**Crystals that contain gadolinium: Debye temperature, Young's modulus and formation energy**

The table lists the Debye temperature, Young's modulus and formation energy of 8 crystals that contain gadolinium, calculated with SevenNet-l3i5 in SevenNet.

\begin{tabular}{lrrr}
\hline
crystal & elastic Debye temperature (K) & Young's modulus (GPa) & formation energy (eV/atom) \\
\hline
Gd2TiAlO6 (P4/mmm) & 510.5 & 222 & -3.1047 \\
Gd4LuSc3O12 (P-1) & 446.2 & 186 & -3.5149 \\
Gd2LuScO6 (P2\_1/c) & 416.4 & 180 & -3.5212 \\
Gd8SeS3O8 (P-3m1) & 336.9 & 132 & -3.1304 \\
GdGa2InO6 (Cm) & 386.1 & 126 & -2.0754 \\
Gd2SeO (R-3m) & 280.6 & 118 & -2.2044 \\
Gd2TeSe (R-3m) & 185.0 & 59 & -1.6398 \\
GdY5 (Amm2) & 172.7 & 37 & 0.0019 \\
\hline
\end{tabular}

- Crystals with a higher formation energy mostly have a lower Young's modulus.
- Gd2TiAlO6 and Gd2LuScO6 go against this tendency. Gd2TiAlO6 has the higher formation energy (-3.1047 eV/atom against -3.5212 eV/atom), yet its Young's modulus is higher: 222 GPa against 180 GPa.
- The formation energy hardly separates Gd2TiAlO6 (-3.1047 eV/atom) from Gd8SeS3O8 (-3.1304 eV/atom). Their Young's moduli, 222 GPa and 132 GPa, are clearly apart.
- The formation energy is highest for GdY5, at 0.0019 eV/atom, and lowest for Gd2LuScO6, at -3.5212 eV/atom.